# Comparison of minimum direct gap, density, volume per atom and formation energy across crystals of three elements

For 9 crystals of three elements, we calculated the minimum direct gap, density, volume per atom and formation energy with PBEsol+D3 in GPAW, and the results are collected below.

| crystal | structure | minimum direct gap (eV) | density (g/cm³) | volume per atom (Å³) | formation energy (eV/atom) |
|---|---|---|---|---|---|
| CsNa2As | Heusler | 0.7 | 3.8 | 27.70 | −0.33 |
| CsNa2Sb | Heusler | 0.9 | 4.0 | 31.06 | −0.41 |
| Al2TeSe | P3m1 | 1.3 | 4.0 | 26.87 | −0.44 |
| GaInSe2 | R3m | 0.3 | 5.6 | 25.55 | −0.51 |
| In4Se3S | P3m1 | 0.5 | 5.5 | 27.30 | −0.52 |
| MgZn2S3 | P3m1 | 2.3 | 3.5 | 19.79 | −1.07 |
| MgHF | P4/nmm | 1.3 | 2.6 | 9.40 | −1.80 |
| SrHF | P4/nmm | 2.7 | 3.8 | 15.83 | −2.28 |
| CaHF | P4/nmm | 2.5 | 2.6 | 12.92 | −2.30 |

In this set, GaInSe2 has the smallest minimum direct gap, at 0.3 eV, and SrHF the largest minimum direct gap, at 2.7 eV. There is a general tendency here: where the density is higher, the minimum direct gap is usually smaller. This does not hold for SrHF and MgHF. The density of SrHF is higher (3.8 g/cm³ against 2.6 g/cm³), but its minimum direct gap of 2.7 eV is larger than the 1.3 eV of MgHF. Averaged over the 3 entries that contain fluorine, the minimum direct gap comes to 2.2 eV, against 1.0 eV for the remaining crystals.